For 7 sheets that contain selenium, the table lists band gap and energy above the bulk. These are calculated values, obtained with PBE+D3(BJ) in the unnamed plane-wave code.

| crystal | form | band gap (eV) | energy above the bulk (J/m²) |
|---|---|---|---|
| ZrTiTeSe3 | 3 layers | 0.0 | 0.53 |
| Hf2Te2SeS | single layer | 0.0 | 0.43 |
| HfPtTe2Se2 | 2 layers | 0.0 | 0.56 |
| TiSeS | single layer | 0.0 | 0.54 |
| HfSe2 | 5 layers | 0.3 | 0.49 |
| GaInSeS | single layer | 1.9 | 0.31 |
| Ga6TeSe3S2 | single layer | 2.0 | 0.30 |

If you compare two crystals, the one with the higher energy above the bulk usually has the smaller band gap. HfSe2 goes against this: its energy above the bulk is higher than that of Hf2Te2SeS (0.49 J/m² against 0.43 J/m²), yet its band gap is larger (0.3 eV against 0.0 eV).